## Mean nearest-neighbour distance, density and band gap, computed for crystals of three elements

The following table gives mean nearest-neighbour distance, density and band gap for 9 crystals of three elements, as calculated by VASP at the r2SCAN level. The column for mean atomic mass is computed from the formula alone.

| crystal | structure | mean nearest-neighbour distance (Å) | density (g/cm³) | band gap (eV) | mean atomic mass (u) |
|---|---|---|---|---|---|
| HfSiC2 | P-4m2 | 2.00 | 7.3 | 0.00 | 57.6 |
| Ca4Nb2O9 | P-3m1 | 2.08 | 3.8 | 3.53 | 32.7 |
| SnPb3S4 | Pm-3m | 2.97 | 6.9 | 0.00 | 108.6 |
| Hg3Te2S | P-3m1 | 2.92 | 9.5 | 0.00 | 148.2 |
| LuTlS2 | R-3m | 2.83 | 7.3 | 1.46 | 110.9 |
| CaSnO3 | Amm2 | 2.09 | 5.2 | 2.31 | 41.4 |
| BeGeN2 | I-42d | 1.80 | 4.9 | 3.79 | 27.4 |
| CsMgCl3 | R-3m | 2.72 | 3.2 | 5.85 | 52.7 |
| Sn4Se3S | P4/mmm | 2.95 | 5.8 | 0.00 | 93.0 |

Among the crystals listed, density is highest for Hg3Te2S and lowest for CsMgCl3, with 9.5 g/cm³ and 3.2 g/cm³ respectively. Crystals with a larger band gap tend to have a lower density. One exception: band gap is 1.46 eV for LuTlS2 and 0.00 eV for Sn4Se3S, while density is 7.3 g/cm³ for LuTlS2 and 5.8 g/cm³ for Sn4Se3S, so the density of LuTlS2 is higher despite its larger band gap.